### Density of states near the Fermi level and density computed for crystals of space group Pmm2

We used the unnamed code with PBE to calculate the density of states near the Fermi level and density of 6 crystals of space group Pmm2, and the table summarizes what came out. Because PBE usually overestimates volumes slightly, the densities it gives are slightly too low.

```
crystal    DOS within 0.2 eV of the Fermi level (states/eV per atom)  density (g/cm³)
AlAg6Bi                                                         0.29            9.515
InAg6Sn                                                         0.32            9.222
AlAg6Sn                                                         0.29            8.994
AlAg6Sb                                                         0.28            8.895
AlAg6As                                                         0.28            8.772
SrCaNb2O6                                                       0.27            5.106
```

There is a general tendency for the density of states near the Fermi level to be higher where the density is higher. AlAg6Bi and InAg6Sn go against this tendency: with a density of 9.515 g/cm³, AlAg6Bi exceeds InAg6Sn (9.222 g/cm³) in this respect, yet its density of states near the Fermi level, 0.29 states/eV per atom, is lower than that of InAg6Sn, 0.32 states/eV per atom. The density of states near the Fermi level is highest for InAg6Sn (0.32 states/eV per atom) and lowest for SrCaNb2O6 (0.27 states/eV per atom).